The table lists 11 crystals of space group P-62m with their formation energy and density of states near the Fermi level. All values come from PBEsol calculations run in the unnamed code.

\begin{tabular}{lrr}
\hline
crystal & formation energy (eV/atom) & DOS within 0.2 eV of the Fermi level (states/eV per atom) \\
\hline
Pt2Si & -0.668 & 0.2 \\
Pt2Ge & -0.377 & 0.2 \\
ScAgSn & -0.533 & 0.2 \\
Ni2Ge & -0.355 & 0.4 \\
Ta2WN3 & -1.016 & 0.5 \\
ThInNi & -0.501 & 0.6 \\
Ti2Ge & -0.687 & 0.6 \\
ThGaIr & -0.901 & 0.6 \\
W6Si2Ge & 0.038 & 0.6 \\
TiWGe & -0.313 & 0.9 \\
CeCdPd & -0.525 & 2.7 \\
\hline
\end{tabular}

In the table, W6Si2Ge has the highest formation energy. That value is 0.038 eV/atom. At the other end sits Ta2WN3, with −1.016 eV/atom. Does the density of states near the Fermi level follow the formation energy? In this table, not in any clear way.